# Calculated maximum shift of a host atom and density of states near the Fermi level for aluminium vacancies in crystals that contain boron

The table lists the maximum shift of a host atom and density of states near the Fermi level of 7 aluminium vacancies in crystals that contain boron, as calculated with r2SCAN in VASP 6.6.1.

```
crystal,crystal structure,defect,max. shift of a host atom (Å),DOS within 0.4 eV of the Fermi level (states/eV per atom)
AlBSbN,P3m1,"Al vacancy, cell of 35 atoms",0.42,0.09
AlB3Sb2P2,Cmm2,"Al vacancy, cell of 31 atoms",0.38,0.15
AlBSb2,R3m,"Al vacancy, cell of 27 atoms",0.41,0.18
MgAlB4,Immm,"Al vacancy, cell of 23 atoms",0.04,0.20
AlInB2P4,R3m,"Al vacancy, cell of 31 atoms",0.29,0.20
AlMoB,Cmcm,"Al vacancy, cell of 29 atoms",0.23,0.23
AlRe2B2,Cmmm,"Al vacancy, cell of 24 atoms",0.10,0.27
```

Among the crystals listed, the density of states near the Fermi level is highest for the Al vacancy in AlRe2B2 at 0.27 states/eV per atom and lowest for the Al vacancy in AlBSbN at 0.09 states/eV per atom. A tendency is seen for the maximum shift of a host atom to be smaller in crystals whose density of states near the Fermi level is higher. This does not hold for the Al vacancy in AlMoB and the Al vacancy in MgAlB4. The density of states near the Fermi level of the Al vacancy in AlMoB is higher, 0.23 states/eV per atom against 0.20 states/eV per atom, while its maximum shift of a host atom is larger, 0.23 Å against 0.04 Å. The 3 crystals that contain antimony have a mean density of states near the Fermi level of 0.14 states/eV per atom, the others one of 0.23 states/eV per atom.